### Crystals that contain iridium: mean nearest-neighbour distance and formation energy

This table gives calculated mean nearest-neighbour distance and formation energy for 9 crystals that contain iridium. The method is rMS-RPBEl, and the calculations were done in VASP. Unlike the other columns, the mean atomic mass needs no calculation. The formula fixes it.

```
crystal   structure  mean atomic mass (u)  mean nearest-neighbour distance (Å)  formation energy (eV/atom)
AlIrO4       I4_1md                    47                                 1.90                      −1.475
GaIrO4       I4_1md                    54                                 1.95                      −0.949
InIrO4       I4_1md                    62                                 1.97                      −0.761
LiCoIrSi      F-43m                    72                                 2.44                      −0.532
TiVIrMo       F-43m                    97                                 2.66                      −0.569
LiIr2Si     Heusler                   105                                 2.50                      −0.653
RhIrMo6       P-4m2                   109                                 2.55                      −0.055
RhIrMo6        Pm-3                   109                                 2.55                      −0.051
TaIr         P4/mmm                   187                                 2.79                      −0.608
```

The mean atomic mass mostly follows the formation energy. A higher formation energy usually comes with a higher mean atomic mass. Not every crystal fits. LiCoIrSi has the higher formation energy (−0.532 eV/atom, against −0.653 eV/atom for LiIr2Si) but the lower mean atomic mass (72 u, against 105 u).